### Crystals of space group Cmcm: calculated minimum optical phonon frequency, lattice parameter b, maximum zone-centre phonon frequency without LO shift and band gap

For 7 crystals of space group Cmcm, the minimum optical phonon frequency, lattice parameter b, maximum zone-centre phonon frequency without LO shift and band gap were calculated with PBE+D3(BJ) using the unnamed code and are given below.

| crystal | min. optical phonon at Γ (cm⁻¹) | b (Å) | max. phonon at Γ, no LO shift (cm⁻¹) | band gap (eV) |
|---|---|---|---|---|
| SiPbO3 | 48 | 11.100 | 709.5 | 0.734 |
| SnPbO3 | 47 | 11.095 | 601.9 | 1.865 |
| K2AuF5 | 19 | 12.251 | 563.4 | 0.763 |
| Ta2NiS5 | 41 | 11.990 | 398.5 | 0.000 |
| ZrP5 | 81 | 9.531 | 503.0 | 0.000 |
| AuO2 | 46 | 10.810 | 602.4 | 0.000 |
| PbGeO3 | 50 | 11.041 | 623.6 | 1.606 |

In general, the lattice parameter b is smaller where the minimum optical phonon frequency is higher. SiPbO3 and AuO2 run against this tendency. The minimum optical phonon frequency is 48 cm⁻¹ for SiPbO3 and 46 cm⁻¹ for AuO2, but the lattice parameter b of SiPbO3, 11.100 Å, is larger than that of AuO2, 10.810 Å. Among these crystals, the minimum optical phonon frequency is highest for ZrP5, at 81 cm⁻¹, and lowest for K2AuF5, at 19 cm⁻¹. Compared with measurement, PBE+D3(BJ) usually gives band gaps that are too small.